**Calculated lattice parameter c, lattice parameter b and longitudinal speed of sound for crystals of space group I2_12_12_1 that contain arsenic**

Table of lattice parameter c, lattice parameter b and longitudinal speed of sound, calculated with MACE-MPA-0 in MACE, covering 6 crystals of space group I2_12_12_1 that contain arsenic.

```
crystal	c (Å)	b (Å)	longitudinal speed of sound (km/s)
InBAsP	11.8322	5.1121	4.449
ZnSnAsP	11.6575	5.8372	4.630
ZnSiSbAs	11.6634	5.9243	4.388
MgSiAsP	10.4554	5.9263	6.187
MgGeAsP	10.8424	5.9796	5.130
GaAuAsCl	11.8117	6.7851	2.581
```

Of all entries, MgSiAsP shows the highest longitudinal speed of sound (6.187 km/s) and GaAuAsCl the lowest (2.581 km/s). In crystals whose lattice parameter c is larger, the longitudinal speed of sound is mostly lower. InBAsP goes against this: its lattice parameter c is larger than that of ZnSiSbAs (11.8322 Å against 11.6634 Å), yet its longitudinal speed of sound of 4.449 km/s is higher than the 4.388 km/s of ZnSiSbAs. The lattice parameter c hardly differs between InBAsP (11.8322 Å) and GaAuAsCl (11.8117 Å), yet the longitudinal speed of sound does: 4.449 km/s against 2.581 km/s.